The table below collects the elastic constant C12, band gap and Young's modulus for 8 crystals of space group Fm-3m, computed with PBEsol in VASP.

```
crystal,C12 (GPa),band gap (eV),Young's modulus (GPa)
K2NbBiO6,53,0.5,240
Cs2AgAsBr6,19,0.6,32
Sr6GeO8,52,1.7,144
Ba6GeO8,53,0.9,101
Ca6GeO8,61,2.7,180
K2NiF6,16,1.7,31
Cs2SnI6,9,0.0,14
Cs2SnCl6,8,2.6,16
```

Nothing in the table has a Young's modulus above that of K2NbBiO6, 240 GPa, or below that of Cs2SnI6, 14 GPa. Broadly, crystals with a higher elastic constant C12 also have a higher Young's modulus, though not every pair follows this.

Not every pair fits. With 53 GPa, Ba6GeO8 has a higher elastic constant C12 than Sr6GeO8 (52 GPa), and still its Young's modulus of 101 GPa is lower than that of Sr6GeO8, 144 GPa. Swap one element for the next one down its group, keep the rest, and the Young's modulus decreases at every step: Ca6GeO8 180 GPa, Sr6GeO8 144 GPa, Ba6GeO8 101 GPa. On average, the 4 crystals that contain oxygen come to a Young's modulus of 166 GPa, while the remaining crystals average 23 GPa. A pair worth pointing out is K2NbBiO6 and Sr6GeO8, whose elastic constant C12 is nearly equal at 53 GPa and 52 GPa while their Young's modulus clearly isn't, at 240 GPa and 144 GPa. Band gaps from PBEsol usually come out smaller than measured ones.